# Densities of states near the Fermi level of crystals that contain gold, calculated values

Using revTPSS in VASP, we calculated the densities of states near the Fermi level of 13 crystals that contain gold, which the table below summarizes. Prior to these calculations, the structures were relaxed with r2SCAN. No calculation enters the mean atomic mass, which is fixed by the chemical formula.

| crystal | structure | mean atomic mass (u) | DOS within 0.2 eV of the Fermi level (states/eV per atom) |
|---|---|---|---|
| Al2Au2C3 | R3m | 69.1 | 0.414 |
| Ga2Au2C3 | R3m | 81.3 | 0.400 |
| Li2AuSn | F-43m | 82.4 | 0.250 |
| Ti3Au | Pm-3n | 85.1 | 0.975 |
| InCu2Au2Sn | I4mm | 125.8 | 0.305 |
| InCu2Au2Sb | I4mm | 126.3 | 0.306 |
| InCu2Au2Bi | I4mm | 140.8 | 0.341 |
| In2Au2Pd | P-3m1 | 146.0 | 0.372 |
| In2AgAu2 | P-3m1 | 146.3 | 0.267 |
| Au3PdSn | P3m1 | 163.2 | 0.415 |
| Au3Ge | Fm-3m | 165.9 | 0.190 |
| LaAu | Cmcm | 167.9 | 0.765 |
| YTlAu2 | Heusler | 171.8 | 0.433 |

Across these crystals, the density of states near the Fermi level does not follow the mean atomic mass in any clear way. Ti3Au has the highest density of states near the Fermi level in the table, and Au3Ge has the lowest density of states near the Fermi level. Although their mean atomic mass is almost equal, at 165.9 u for Au3Ge and 167.9 u for LaAu, the two differ clearly in density of states near the Fermi level: 0.190 states/eV per atom against 0.765 states/eV per atom.